**Crystals of space group P2_1/c: minimum direct gaps**

The values of minimum direct gaps shown here for 6 crystals of space group P2_1/c were obtained from calculations with PBE, run in CP2K. The calculations start from structures that had previously been relaxed with LDA. The mean atomic mass is not a result of the calculations, but follows directly from the chemical formula.

| crystal | mean atomic mass (u) | minimum direct gap (eV) |
|---|---|---|
| ZrHfO4 | 55.6 | 3.7 |
| Sr2ZnWO6 | 52.0 | 3.2 |
| TaNO | 70.3 | 2.2 |
| BaSnS2 | 80.0 | 1.8 |
| SrSnS2 | 67.6 | 1.2 |
| PdPtSe2S2 | 87.3 | 0.5 |

There is a general tendency for a larger minimum direct gap to go with a lower mean atomic mass. A departure from this pattern is seen for ZrHfO4 and Sr2ZnWO6. Their minimum direct gaps are 3.7 eV and 3.2 eV, so ZrHfO4 has the larger minimum direct gap, but the mean atomic masses are 55.6 u and 52.0 u, so the mean atomic mass of ZrHfO4 is higher.